Computed density of states near the Fermi level and mean nearest-neighbour distance for crystals of the Cu3Au type

Below: density of states near the Fermi level and mean nearest-neighbour distance for 8 crystals of the Cu3Au type, as calculated with LDA in Quantum ESPRESSO. The column for mean atomic mass came from the chemical formula alone, not from any calculation.

```
crystal,mean atomic mass (u),DOS within 0.2 eV of the Fermi level (states/eV per atom),mean nearest-neighbour distance (Å)
MnPd3,93.55,1.08,2.695
LaPb3,190.13,0.65,3.414
NbIr3,167.39,0.39,2.729
MnNi3,57.75,1.22,2.444
TiIr3,156.13,0.66,2.693
GaRu3,93.23,1.41,2.658
TaGa3,97.53,0.63,2.784
MnPt3,160.04,0.86,2.714
```

A larger mean nearest-neighbour distance tended to go with a higher mean atomic mass in this table. TaGa3 and MnPt3 were one exception. Although TaGa3 had the larger mean nearest-neighbour distance (2.784 Å, against 2.714 Å for MnPt3), its mean atomic mass of 97.53 u was lower than the 160.04 u of MnPt3. Down the group, step by step, the mean nearest-neighbour distance went up without exception: MnNi3 2.444 Å, MnPd3 2.695 Å, MnPt3 2.714 Å.